**Volume per atom and formation energy of crystals that contain tin: calculated values**

The table below lists the volume per atom and formation energy of 13 crystals that contain tin, as they were calculated with r2SCAN in GPAW 26.7.0. No calculation was needed for the mean atomic mass, which was obtained from the formula of each crystal.

| crystal | structure | mean atomic mass (u) | volume per atom (Å³) | formation energy (eV/atom) |
|---|---|---|---|---|
| SiGeSn2Te8 | Pmmm | 113.2 | 32.58 | 0.1873 |
| Si11Sn5 | Pm | 56.4 | 24.24 | 0.1727 |
| GeSn3Pb4 | P-43m | 157.2 | 36.64 | 0.1422 |
| Si5GeSn2 | P3m1 | 56.3 | 23.89 | 0.1396 |
| Cu2GeSnP4 | I-4 | 55.3 | 19.86 | -0.0644 |
| Mg2Cu2SnSb | P-4m2 | 69.4 | 19.63 | -0.2727 |
| Cu2HgSnSe4 | I-42m | 95.3 | 24.80 | -0.3419 |
| ZnSnTeSe | Pm | 97.7 | 30.33 | -0.3859 |
| SnSe2 | Fd-3m | 92.2 | 27.20 | -0.4229 |
| MnPtSn | P4_2/mmc | 122.9 | 20.34 | -0.4773 |
| SrSn2As2 | R-3m | 95.0 | 28.03 | -0.6323 |
| Li2MgSnS4 | Pc | 35.6 | 22.42 | -1.2432 |
| GeSn3O8 | Pmmm | 46.4 | 11.36 | -1.8171 |

In most cases, a crystal with a higher mean atomic mass than another also had a larger volume per atom. One exception was MnPtSn: its mean atomic mass was higher than that of SnSe2 (122.9 u against 92.2 u), yet its volume per atom, 20.34 Å³, was smaller than the 27.20 Å³ of SnSe2. Of all the crystals listed, GeSn3Pb4 had the largest volume per atom and GeSn3O8 the smallest. Calculations of this kind did not show whether all of these crystals could be made, and some of them existed only on paper.